Table of gap between filled and empty levels, outward shift of the neighbours, maximum shift of a host atom and defect formation energy for point defects in crystals that contain selenium

Calculations with PBEsol in the unnamed code yield the gap between filled and empty levels, outward shift of the neighbours, maximum shift of a host atom and defect formation energy for 8 point defects in crystals that contain selenium. These values make up the table.

```
crystal	crystal structure	defect	gap between filled and empty levels (eV)	mean outward shift of neighbours (Å)	max. shift of a host atom (Å)	defect formation energy (eV)
Zn2CdHg3Se3S3	P31m	S vacancy (next to 1 Cd and 3 Hg), cell of 35 atoms	0.806	-0.3	0.7	1.670
Cd4Se3S	Cm	Se-on-S antisite, cell of 32 atoms	0.615	0.1	0.1	0.129
ZnCd4Te4Se	I-4m2	Cd-on-Te antisite (next to 2 Cd and 2 Zn), cell of 30 atoms	0.162	-0.1	0.9	3.058
In2Cu2SeS3	C2	Se-on-S antisite (site 2 of 2), cell of 32 atoms	0.036	0.1	0.2	0.256
MoTeSe	–	Te-on-Se antisite (site 1 of 2), sheet, cell of 36 atoms	0.034	0.0	0.1	0.449
In2CuAgTe2Se2	C2	In-on-Te antisite, cell of 32 atoms	0.000	-0.1	0.8	1.407
MgSn2Pb2Se5	Imm2	Sn vacancy (site 2 of 2), cell of 29 atoms	0.000	0.1	0.2	1.015
CaFeSeO	Pnma	Ca vacancy, cell of 31 atoms	0.000	0.3	0.4	3.905
```

- Of all crystals in the table, the Ca vacancy in CaFeSeO has the highest defect formation energy, at 3.905 eV. The lowest defect formation energy belongs to the Se-on-S antisite in Cd4Se3S, at 0.129 eV.
- The defect formation energy broadly follows the maximum shift of a host atom.
- The In-on-Te antisite in In2CuAgTe2Se2 and the Ca vacancy in CaFeSeO form an exception. The maximum shift of a host atom of the In-on-Te antisite in In2CuAgTe2Se2 (0.8 Å) is larger than that of the Ca vacancy in CaFeSeO (0.4 Å). Even so, the defect formation energy of the In-on-Te antisite in In2CuAgTe2Se2 (1.407 eV) is lower than that of the Ca vacancy in CaFeSeO (3.905 eV).
- Averaged over the 3 crystals that contain sulfur, the defect formation energy is 0.685 eV. For the remaining crystals the mean is 1.967 eV.

The defects are taken as neutral. Any atom added or removed is exchanged with its pure element.